## Defect formation energy and gap between filled and empty levels of point defects in crystals that contain cadmium

The table below lists the defect formation energy and gap between filled and empty levels of 8 point defects in crystals that contain cadmium, calculated with r2SCAN in VASP.

```
crystal,crystal structure,defect,defect formation energy (eV),gap between filled and empty levels (eV)
Cd3HgTe2SeS,Cm,"Se vacancy, cell of 31 atoms",2.03,1.0
Cd4HgTe3Se2,Imm2,"Hg-on-Cd antisite (site 2 of 4), cell of 30 atoms",0.90,0.5
ZnCd4Te5,R3m,"Te vacancy (site 2 of 5), cell of 29 atoms",2.84,1.1
MgZnCdTe3,P3m1,"Cd-on-Te antisite (next to 3 Mg and 1 Zn), cell of 24 atoms",4.44,0.0
Cd2PbTe2Se,Cm,"Cd vacancy (site 4 of 4), cell of 35 atoms",2.43,0.0
Mg3CdTeS3,P3m1,"S vacancy (next to 3 Cd and 1 Mg), cell of 31 atoms",3.54,1.2
Mg3Zn2CdO6,P3m1,"Zn-on-Mg antisite (site 2 of 3), cell of 36 atoms",2.55,1.4
ZnCd2Hg2S5,Cm,"Cd-on-Hg antisite (site 1 of 2), cell of 50 atoms",-1.21,0.9
```

The gap between filled and empty levels and the defect formation energy appear to be unrelated in this table.

Each defect is taken to be neutral, and the energies refer to atoms added or removed by exchange with the pure elements.